# A table of effective electron mass and density for crystals that contain gallium

For this table we took 10 crystals that contain gallium and ran r2SCAN calculations in the unnamed code to get their effective electron mass and density. We did not compute the mean atomic mass. We just read it off the chemical formula.

| crystal | mean atomic mass (u) | electron mass (mₑ) | density (g/cm³) |
|---|---|---|---|
| GaCd2AgSe3S (Cm) | 84 | 0.112 | 5.37 |
| Ga2In3As2P3 (Imm2) | 73 | 0.063 | 4.93 |
| Al3GaCd4As4S4 (R3m) | 64 | 0.133 | 4.47 |
| AlGa3In2P6 (P3m1) | 54 | 0.132 | 4.08 |
| GaB4As5 (Cm) | 49 | 0.289 | 5.31 |
| YGa9In2N12 (P1) | 46 | 0.160 | 6.15 |
| YGa2N3 (Cmcm) | 45 | 0.407 | 6.50 |
| AlGaI6O18 (P3) | 44 | 0.828 | 5.05 |
| YGa2BN4 (P3m1) | 37 | 0.237 | 5.29 |
| ScAlGa2O6 (P-6m2) | 31 | 0.303 | 4.84 |

The largest effective electron mass in the table belonged to AlGaI6O18 (0.828 mₑ), and the smallest effective electron mass belonged to Ga2In3As2P3 (0.063 mₑ). There was a rough trend the other way round: a larger effective electron mass tended to come with a lower mean atomic mass. Take YGa2N3 and YGa2BN4. YGa2N3 had a larger effective electron mass (0.407 mₑ vs. 0.237 mₑ) but a higher mean atomic mass (45 u vs. 37 u), which went against the trend. We saw the same thing again with AlGaI6O18 and ScAlGa2O6. Of the two, AlGaI6O18 had the larger effective electron mass (0.828 mₑ versus 0.303 mₑ), and still it had the higher mean atomic mass, 44 u versus 31 u. When we split the table, the 3 crystals that contain indium averaged an effective electron mass of 0.118 mₑ and the rest one of 0.330 mₑ.